**Sulfur vacancies in crystals that contain sulfur: outward shift of the neighbours and maximum shift of a host atom**

The table lists the outward shift of the neighbours and maximum shift of a host atom of 10 sulfur vacancies in crystals that contain sulfur, calculated with PET-OMat-S+D3(BJ) in UPET.

| crystal | crystal structure | defect | mean outward shift of neighbours (Å) | max. shift of a host atom (Å) |
|---|---|---|---|---|
| TiSnSeS3 | P3m1 | S vacancy (site 2 of 3), +1.6% biaxial strain in the (0001) plane, cell of 23 atoms | 0.330 | 0.34 |
| HfTiSeS3 | P3m1 | S vacancy (site 2 of 3), cell of 23 atoms | 0.036 | 0.05 |
| HfSn2SeS5 | P3m1 | S vacancy (site 2 of 5), cell of 35 atoms | 0.018 | 0.71 |
| MoS2 | P6_3/mmc | S vacancy, cell of 23 atoms | -0.004 | 0.06 |
| W3SeS5 | – | S vacancy (site 5 of 5), sheet, cell of 26 atoms | -0.012 | 0.07 |
| MgZn2S3 | R3m | S vacancy (next to 4 Zn), cell of 23 atoms | -0.194 | 0.64 |
| GaTlSeS | P3m1 | S vacancy (next to 3 Tl), cell of 31 atoms | -0.199 | 1.03 |
| Ga2SeS | P-6m2 | S vacancy, cell of 31 atoms | -0.209 | 0.21 |
| GaInSeS | P-6m2 | S vacancy, cell of 31 atoms | -0.256 | 0.26 |
| Bi2Sb2Te3S3 | Cm | S vacancy (1-fold site), cell of 29 atoms | -0.373 | 0.39 |

The data give no clear link between the outward shift of the neighbours and the maximum shift of a host atom. The smallest maximum shift of a host atom belongs to the S vacancy in HfTiSeS3 (0.05 Å), the largest maximum shift of a host atom to the S vacancy in GaTlSeS (1.03 Å).